Calculations with PBE in SIESTA 5.4.2 give the shear modulus, volume per atom and elastic constant C33 of the 10 crystals that contain arsenic listed below.

```
crystal,structure,shear modulus (GPa),volume per atom (Å³),C33 (GPa)
Ca2AsH,P4/mmm,30.87,22.352,104.66
In4As3P,I-42m,26.38,29.230,72.85
Al3AsP2,P3m1,44.59,21.951,153.69
BaCd2As2,P-3m1,29.14,27.982,82.70
GaAlAs2,P-4m2,40.30,23.951,101.10
GaInAsN,R3m,34.70,19.986,156.53
Mg3As2,P-3m1,15.74,21.974,85.28
BaInAs,P3m1,17.57,33.914,43.10
GaAs,wurtzite,37.27,24.254,127.60
Ga2AsP,P-4m2,46.14,22.698,115.71
```

As a rule, though not without exceptions, a higher shear modulus goes with a higher elastic constant C33 in this table. Ga2AsP and GaInAsN go against the tendency. With 46.14 GPa against 34.70 GPa, the shear modulus of Ga2AsP is higher, while its elastic constant C33, 115.71 GPa, is lower than that of GaInAsN, 156.53 GPa. In4As3P and Mg3As2 also break the trend. The shear modulus of In4As3P is higher (26.38 GPa vs. 15.74 GPa), but its elastic constant C33 is lower (72.85 GPa vs. 85.28 GPa).